Mean nearest-neighbour distance, density of states near the Fermi level, surface energy and work function in a set of films with (110) faces

The 12 films with (110) faces in the table below are compared by their mean nearest-neighbour distance, density of states near the Fermi level, surface energy and work function, which were computed with CP2K at the PBE level.

```
crystal        crystal structure    film  mean nearest-neighbour distance (Å)  DOS within 0.2 eV of the Fermi level (states/eV per atom)  surface energy (J/m²)  work function (eV)
Ti2CN(110)                P4/mmm   8.5 Å                                2.076                                                       0.25                  1.417                 3.6
NiPtRu2(110)                P4mm   7.6 Å                                2.544                                                       1.37                  2.524                 5.1
NiSiGe(110)         half-Heusler   5.9 Å                                2.405                                                       0.57                  0.996                 4.6
NiPtSiGe(110)               P4mm   9.4 Å                                2.428                                                       0.26                  0.679                 4.6
WO2(110)                P4_2/mnm  10.5 Å                                1.951                                                       0.36                  1.682                 5.0
Pt(110)                      fcc   7.0 Å                                2.688                                                       1.97                  1.921                 5.1
NiPdSi2(110)              P2_1/m   8.6 Å                                2.290                                                       0.36                  1.542                 4.6
LiPd(110)              CsCl type   8.3 Å                                2.574                                                       0.40                  1.015                 3.9
ZnNi(110)                 P4/mmm   3.8 Å                                2.453                                                       0.57                  1.511                 4.4
WGe2(110)                 I4/mmm   9.5 Å                                2.592                                                       0.67                  1.627                 4.5
InN(110)               rock salt   9.8 Å                                2.279                                                       0.16                  1.361                 4.5
CoSi2(110)              fluorite   7.6 Å                                2.316                                                       0.73                  1.734                 5.0
```

There is a tendency in the table for a larger mean nearest-neighbour distance to go together with a higher density of states near the Fermi level, even if not every crystal fits it. One exception can be seen when comparing LiPd(110) with CoSi2(110). Although LiPd(110) has the larger mean nearest-neighbour distance (2.574 Å against 2.316 Å), its density of states near the Fermi level of 0.40 states/eV per atom is lower than that of CoSi2(110), which is 0.73 states/eV per atom. Of all the crystals in the table, Pt(110) has the largest mean nearest-neighbour distance at 2.688 Å, while WO2(110) has the smallest mean nearest-neighbour distance at 1.951 Å.